# Crystals of three elements, calculated volume per atom, longitudinal speed of sound and Poisson's ratio

Volume per atom, longitudinal speed of sound and Poisson's ratio were calculated for 13 crystals of three elements with LDA in SIESTA 5.4.2 and are collected below.

| crystal | volume per atom (Å³) | longitudinal speed of sound (km/s) | Poisson's ratio |
|---|---|---|---|
| VIrSi (half-Heusler) | 15.2 | 5.802 | 0.340 |
| YPtBi (half-Heusler) | 24.1 | 3.883 | 0.304 |
| KTaO3 (cubic perovskite) | 12.3 | 7.507 | 0.240 |
| Zn2AsBr (P3m1) | 24.1 | 3.416 | 0.368 |
| Cu4Br3Cl (P-43m) | 20.5 | 3.788 | 0.424 |
| Al4AsP3 (P-43m) | 20.7 | 7.243 | 0.270 |
| Mg4SiGe (P4/mmm) | 21.0 | 6.882 | 0.177 |
| MgCdSe2 (P-4m2) | 26.7 | 4.027 | 0.373 |
| ScAlAs2 (P4/mmm) | 19.0 | 5.648 | 0.273 |
| Sc2GaN3 (P-3m1) | 10.4 | 8.610 | 0.266 |
| Mg2PBr (R3m) | 26.4 | 4.361 | 0.356 |
| Sn3SeS2 (P-3m1) | 24.5 | 4.417 | 0.264 |
| ZnSnAs2 (R3m) | 24.8 | 4.178 | 0.300 |

The highest Poisson's ratio belongs to Cu4Br3Cl (0.424) and the lowest to Mg4SiGe (0.177). Crystals with a higher Poisson's ratio mostly have a lower longitudinal speed of sound. Counterexample: Poisson's ratio of Sc2GaN3 is higher than that of Mg4SiGe (0.266, 0.177), yet the longitudinal speed of sound of Sc2GaN3 is higher (8.610 km/s, 6.882 km/s). Averaged over the 3 crystals that contain bromine, the Poisson's ratio is 0.383. Over the rest it is 0.281.